Using Quantum ESPRESSO, we computed the formation energy and band gap of 16 crystals of space group P-43m at the PBE level. The results are listed in the table.

```
crystal      formation energy (eV/atom)  band gap (eV)
Al3InP4                          -0.523          1.790
NaTiCu3Se4                       -0.684          1.356
VCu3S4                           -0.618          1.019
VCu3Se4                          -0.489          0.817
Mg3Zn3P4                         -0.280          0.748
Y3AlN4                           -1.295          0.713
GaIn3As4                         -0.257          0.000
Ta4GeC3                           0.102          0.000
Mg3Cu3P4                         -0.209          0.000
Ga4Sb3As                         -0.192          0.000
InB3P4                            0.058          0.000
V4Co3Ni5Sn4                      -0.056          0.000
TaSi3Ge4                          0.413          0.000
Ga3InAs4                         -0.306          0.000
Mg3Cu3As4                        -0.153          0.000
Ni4N                              0.199          0.000
```

Of all entries, the formation energy is highest for TaSi3Ge4, at 0.413 eV/atom, and lowest for Y3AlN4, at -1.295 eV/atom. In general, the formation energy decreases as the band gap increases, so that a larger band gap mostly goes with a lower formation energy. This trend is not without exceptions. Al3InP4 has a larger band gap than Y3AlN4 (1.790 eV against 0.713 eV), yet its formation energy is higher (-0.523 eV/atom against -1.295 eV/atom). Band gaps calculated with PBE are usually smaller than measured ones.